**Calculated values of Sommerfeld coefficient and maximum lasting d-shell moment across crystals that contain niobium**

Using w2dynamics 1.1.5 on the bands of Quantum ESPRESSO 7.5 at the PBEsol+DMFT level, we calculated the Sommerfeld coefficient and maximum lasting d-shell moment of 10 crystals that contain niobium. The results are tabulated below. All structures were first relaxed with r2SCAN and then used unchanged in the calculations. DMFT describes the paramagnet at 600 K. Unlike the other columns, the mean atomic mass requires no calculation, as it is fixed by the formula.

```
crystal	mean atomic mass (u)	Sommerfeld coefficient γ (mJ/(K²·mol of atoms))	max. lasting moment of a d shell (μB)
Nb2V2CN3 (P3m1)	42.7	1.5	0.23
SrLaNb2O6 (I-42m)	50.8	1.4	0.29
Nb2Al3Ni (P6_3/mmc)	54.2	0.8	0.08
TiNbWC3 (P3m1)	60.1	0.9	0.06
ZrNb2WN4 (P3m1)	64.6	1.5	0.07
TaNbB2 (P4/mmm)	73.9	0.4	0.04
Ta2NbCN2 (Pm)	82.5	0.5	0.07
Ta5NbN6 (P-62m)	90.1	0.5	0.08
Nb15In (Pm-3m)	94.3	3.1	0.13
NbCo2Pt (Heusler)	101.5	10.2	0.72
```

At 10.2 mJ/(K²·mol of atoms), the Sommerfeld coefficient of NbCo2Pt is the largest in the set. At the other end, TaNbB2 has a Sommerfeld coefficient of 0.4 mJ/(K²·mol of atoms). Sorting the table by Sommerfeld coefficient shows the maximum lasting d-shell moment generally increasing as well, with some exceptions.

Compare TiNbWC3 with Ta5NbN6: the former has the larger Sommerfeld coefficient, at 0.9 mJ/(K²·mol of atoms) against 0.5 mJ/(K²·mol of atoms), but its maximum lasting d-shell moment of 0.06 μB is smaller than the 0.08 μB of Ta5NbN6. ZrNb2WN4 and Nb2Al3Ni provide a further counter-example. The Sommerfeld coefficient is larger for ZrNb2WN4 than for Nb2Al3Ni, at 1.5 mJ/(K²·mol of atoms) and 0.8 mJ/(K²·mol of atoms) respectively, whereas the maximum lasting d-shell moment of ZrNb2WN4 (0.07 μB) is smaller than that of Nb2Al3Ni (0.08 μB).